Using r2SCAN+rVV10 in the unnamed plane-wave code, we obtain the band gap and volume per atom of 10 crystals that contain oxygen. The table below lists the results. Unlike the other values, the mean atomic mass follows from the formula and requires no calculation.

\begin{tabular}{lrrrr}
\hline
crystal & structure & mean atomic mass (u) & band gap (eV) & volume per atom (Å³) \\
\hline
GeO2 & Fd-3m & 34.9 & 3.8 & 20.62 \\
CdSiO3 & R-3 & 37.7 & 3.1 & 10.26 \\
Ca2ZrTiO6 & P4/mmm & 31.5 & 2.9 & 12.58 \\
Zn5CdO6 & P3m1 & 44.6 & 0.5 & 12.34 \\
ZnCd2O3 & Imm2 & 56.4 & 0.2 & 14.46 \\
NbSb2O3 & P4/mmm & 64.1 & 0.0 & 15.14 \\
NiCuO2 & I4\_122 & 38.6 & 0.0 & 10.08 \\
Sr2Ti2Sb2OF2 & I4/mmm & 63.2 & 0.0 & 19.38 \\
SnSO & P4/nmm & 55.6 & 0.0 & 15.75 \\
TaPb2BiO6 & P4/mmm & 90.0 & 0.0 & 15.06 \\
\hline
\end{tabular}

Where the mean atomic mass is higher, the band gap is mostly smaller. Compared with NiCuO2, ZnCd2O3 has a higher mean atomic mass, 56.4 u against 38.6 u, but a band gap that is larger, 0.2 eV against 0.0 eV. Calculations of this kind do not show whether all of these crystals can be made, and some of them exist only on paper.